## Results for crystals of space group I4cm: lattice parameter a and net spin moment per atom

All values below come from PBE+U calculations in VASP and give the lattice parameter a and net spin moment per atom of 8 crystals of space group I4cm.

| crystal | a (Å) | net moment per atom (μB) |
|---|---|---|
| Mn2FeAs2O9 | 9.39 | 1.00 |
| MnZn2As2O9 | 9.31 | 0.21 |
| FeCo2As2O9 | 9.30 | 0.14 |
| VZn2As2O9 | 9.26 | 0.00 |
| Mg2VAs2O9 | 9.24 | 0.07 |
| MnZn2P2O9 | 9.10 | 0.21 |
| VZn2P2O9 | 9.05 | 0.07 |
| CaCo2B2O6 | 8.97 | 0.00 |

- Crystals that contain manganese (3 in the table) average 0.47 μB in net spin moment per atom, against 0.06 μB for the others.
- Across the table, net spin moments per atom and lattice parameters a mostly rise together.
- Not every pair follows the rule. The net spin moment per atom of MnZn2P2O9 is larger than that of VZn2As2O9, 0.21 μB against 0.00 μB, yet its lattice parameter a, 9.10 Å, is smaller than that of VZn2As2O9, 9.26 Å.